**Crystals that contain silicon: density and volume per atom**

Using Tersoff in LAMMPS 22 Jul 2025, we obtained the density and volume per atom of 9 crystals that contain silicon. The table shows them.

| crystal | structure | density (g/cm³) | volume per atom (Å³) |
|---|---|---|---|
| Si3Ge5 | P3m1 | 4.30 | 21.601 |
| SiGe3 | Pmn2_1 | 4.65 | 21.938 |
| SiGe15 | Pm | 5.17 | 22.451 |
| Si7Ge3 | Cm | 3.31 | 20.763 |
| Si3Ge5 | Amm2 | 4.04 | 22.998 |
| Si7C | Amm2 | 2.52 | 17.167 |
| SiO2 | C222_1 | 2.12 | 15.704 |
| Si4C | R3m | 2.63 | 15.723 |
| SiGe2 | I4_1/amd | 4.42 | 21.711 |

A trend links the two properties. When the volume per atom is larger, the density is usually higher as well. Si3Ge5 (Amm2) and SiGe3 go against this trend. The volume per atom of Si3Ge5 (Amm2) is larger (22.998 Å³ against 21.938 Å³). Yet its density is lower: 4.04 g/cm³ against 4.65 g/cm³. Mean atomic mass in u, divided by volume per atom in Å³, and multiplied by 1.6605, gives the density in g/cm³. SiGe15 has the highest density, 5.17 g/cm³. SiO2 has the lowest density, 2.12 g/cm³. On average, the density is 4.32 g/cm³ for the 6 crystals that contain germanium. For the rest, it is 2.42 g/cm³.